The following 7 crystals of four elements were calculated with AM05 in VASP, and the table reports their minimum direct gap and effective electron mass. Structural relaxation was carried out beforehand with r2SCAN, and the resulting structures were used without further change. The mean atomic mass requires no calculation beyond the chemical formula of each crystal.

```
crystal     structure  mean atomic mass (u)  minimum direct gap (eV)  electron mass (mₑ)
YSc4InN6           Cm                    39                    0.498                0.27
YSc3In2N6        Amm2                    45                    0.835                0.38
LiScAg2Cl6      Fm-3m                    48                    1.666                0.35
ZrTi2Pb3O9       Cmmm                    64                    2.088                0.69
Na2TaNbO6          R3                    42                    2.769                0.72
Hf2SiSnO8       I-4m2                    53                    3.567                0.55
Rb2KInF6        Fm-3m                    44                    5.631                0.57
```

Of all entries, Rb2KInF6 shows the largest minimum direct gap (5.631 eV). At the other end stands YSc4InN6, with 0.498 eV. There is a general tendency for the effective electron mass to increase along with the minimum direct gap, with some departures from it. The trend does not hold for Hf2SiSnO8 and ZrTi2Pb3O9. Although the minimum direct gap of Hf2SiSnO8 is larger (3.567 eV compared with 2.088 eV), its effective electron mass of 0.55 mₑ is smaller than the 0.69 mₑ of ZrTi2Pb3O9. For the 3 entries that contain scandium, the minimum direct gap averages 1.000 eV. The corresponding mean for the other entries is 3.514 eV.